A table of 10 crystals that contain gallium is given below, with the elastic constant C13, mean nearest-neighbour distance, elastic constant C12 and elastic constant C11 of each. These quantities were computed with r2SCAN, and the unnamed code was used for the calculations. Some of the crystals considered here exist only on paper, and calculations of this kind cannot show whether all of them can be made.

```
crystal             C13 (GPa)  mean nearest-neighbour distance (Å)  C12 (GPa)  C11 (GPa)
ScGaIn2O6 (P-6m2)       118.7                                2.032        167      280.3
ScAl3Ga2N6 (P3m1)       106.8                                1.918        124      346.0
Ga2InN3 (P6_3mc)         96.2                                1.971        114      287.4
Sr2GaSbO6 (P4/mmm)       93.5                                2.091         96      331.1
AlGaPN (P3m1)            61.1                                2.034         83      177.4
Ga2AsP (P-4m2)           55.2                                2.393         26      159.3
GaInS3 (R32)             54.0                                2.484         81      143.0
Sr3GaN3 (P6_3/m)         42.6                                2.181         32      120.0
Ga2InP3 (P6_3mc)         35.9                                2.392         50      143.2
LiGaTe2 (I-42d)          25.7                                2.665         19       42.9
```

As a rule, crystals with a higher elastic constant C12 are seen to have a smaller mean nearest-neighbour distance, although there are exceptions. An exception to this tendency is formed by GaInS3 and Sr3GaN3. The elastic constant C12 of GaInS3 is higher (81 GPa against 32 GPa), yet its mean nearest-neighbour distance (2.484 Å) is larger than that of Sr3GaN3 (2.181 Å). The mean nearest-neighbour distance ranges from 1.918 Å for ScAl3Ga2N6 to 2.665 Å for LiGaTe2.